# Calculated elastic constant C33, volume per atom and lattice parameter c of crystals of space group I-42m that contain selenium

The table holds elastic constant C33, volume per atom and lattice parameter c for 8 crystals of space group I-42m that contain selenium. The values come from PET-OMat-S calculations run in UPET.

```
crystal     C33 (GPa)  volume per atom (Å³)  c (Å)
Rb3SbSe4        13.08                 48.74  13.82
Ca2GaCuSe4      61.65                 28.72  12.42
MgAg2SiSe4      62.45                 25.82  12.16
Ag3AsSe4        53.07                 26.90  11.74
Mg2GaCuSe4      72.07                 24.69  11.60
NbCu3Se4        78.39                 22.27  11.21
TiCoCu2Se4      75.82                 22.00  11.13
MgCu2SiSe4      76.95                 22.47  11.02
```

Elastic constant C33 ranges from 13.08 GPa for Rb3SbSe4 to 78.39 GPa for NbCu3Se4. On the whole, as elastic constant C33 rises, volume per atom falls, with some departures. Ca2GaCuSe4 goes against this: its elastic constant C33 is higher than that of Ag3AsSe4 (61.65 GPa against 53.07 GPa), yet its volume per atom is larger (28.72 Å³ against 26.90 Å³).